Calculations with VASP at the PBE level furnish the density of states near the Fermi level and defect formation energy of the 9 point defects in crystals that contain nitrogen collected in the following table.

```
crystal    crystal structure                                               defect  DOS within 0.4 eV of the Fermi level (states/eV per atom)  defect formation energy (eV)
Zr4C3N                  R-3m            C vacancy (site 2 of 2), cell of 31 atoms                                                       0.24                           1.5
HfNbN2                  Pmma                         Nb vacancy, cell of 31 atoms                                                       0.39                           1.5
TaW2N3                 P-62c                         Ta vacancy, cell of 35 atoms                                                       0.37                          −0.7
NbMoN2                 P-6m2                     C interstitial, cell of 37 atoms                                                       0.45                           3.6
TaW2Mo2N5               P3m1           Mo vacancy (site 2 of 2), cell of 39 atoms                                                       0.43                          −0.2
ZrTiN2                P4/mmm  N vacancy (next to 4 Ti and 2 Zr), cell of 31 atoms                                                       0.42                           2.5
HfTiN2                P4/mmm                         Ti vacancy, cell of 31 atoms                                                       0.40                           2.3
TaNbCN                  P3m1                    C-on-N antisite, cell of 36 atoms                                                       0.54                           2.1
Ta4Nb2CN5                 Pm           Nb vacancy (6-fold site), cell of 23 atoms                                                       0.28                           5.9
```

The extremes of density of states near the Fermi level are found in the C-on-N antisite in TaNbCN (0.54 states/eV per atom) and the C vacancy in Zr4C3N (0.24 states/eV per atom). One looks in vain here for a systematic link between the density of states near the Fermi level and the defect formation energy.

In what follows the defects carry no charge, and the pure elements serve as the reference for atoms added or removed.